Single layers, calculated effective electron mass and minimum direct gap

The effective electron mass and minimum direct gap below were calculated for 11 single layers with PBEsol, using GPAW 26.7.0 with local orbitals.

| crystal | electron mass (mₑ) | minimum direct gap (eV) |
|---|---|---|
| Sn2TeSe | 0.092 | 0.57 |
| Bi5SbSe9 | 0.110 | 0.96 |
| Sb4Se5S | 0.257 | 1.10 |
| W2MoTe6 | 0.437 | 1.15 |
| Sc5SbSe9 | 0.617 | 1.18 |
| NbAgCl6 | 1.646 | 1.30 |
| PbS | 0.147 | 1.57 |
| W2MoS6 | 0.401 | 1.88 |
| CdS | 0.511 | 2.21 |
| ZnGeCl6 | 2.913 | 2.60 |
| ZnSiCl6 | 2.668 | 3.84 |

Crystals with a larger minimum direct gap mostly have a larger effective electron mass as well. Against this tendency, the minimum direct gap of PbS exceeds that of W2MoTe6 (1.57 eV against 1.15 eV), while its effective electron mass is smaller: 0.147 mₑ against 0.437 mₑ. For the 3 crystals that contain chlorine, the mean effective electron mass comes to 2.409 mₑ. The remaining crystals give 0.322 mₑ.